For 10 crystals that contain tungsten we calculated the effective hole mass and minimum direct gap with r2SCAN+rVV10 in VASP 6.6.1, and the table collects the results. One thing to keep in mind is that the structures were relaxed with rev-vdW-DF2 before these calculations were done. The column with the mean atomic mass needs no calculation at all. You can read it off the formula.

```
crystal   structure  hole mass (mₑ)  minimum direct gap (eV)  mean atomic mass (u)
WMoO6        Pmn2_1             1.7                    2.469                 46.97
WMoSeS3          Pm             0.7                    1.686                 75.82
W2SeS3           Cm             0.7                    1.664                 90.47
WMo3S8         Imm2             0.7                    1.648                 60.68
Cr3WO12          Pm             2.1                    1.473                 33.24
WMo3O8        P-6m2             0.6                    1.465                 49.97
W3MoSe8       P-6m2             0.9                    1.331                106.60
WMo3Se8        Imm2             0.9                    1.305                 91.95
W3MoSe7S       P3m1             1.0                    1.283                102.69
WMoTe4           Cc             1.3                    0.996                131.70
```

The mean atomic mass and the minimum direct gap mostly pull in opposite directions here. Where the mean atomic mass is higher, the minimum direct gap is usually smaller. WMoSeS3 and Cr3WO12 go against the trend. WMoSeS3 has the higher mean atomic mass of the two (75.82 u versus 33.24 u), but its minimum direct gap of 1.686 eV is larger than the 1.473 eV we get for Cr3WO12. The 3 crystals that contain oxygen have a mean minimum direct gap of 1.802 eV. For the rest, the mean is 1.416 eV.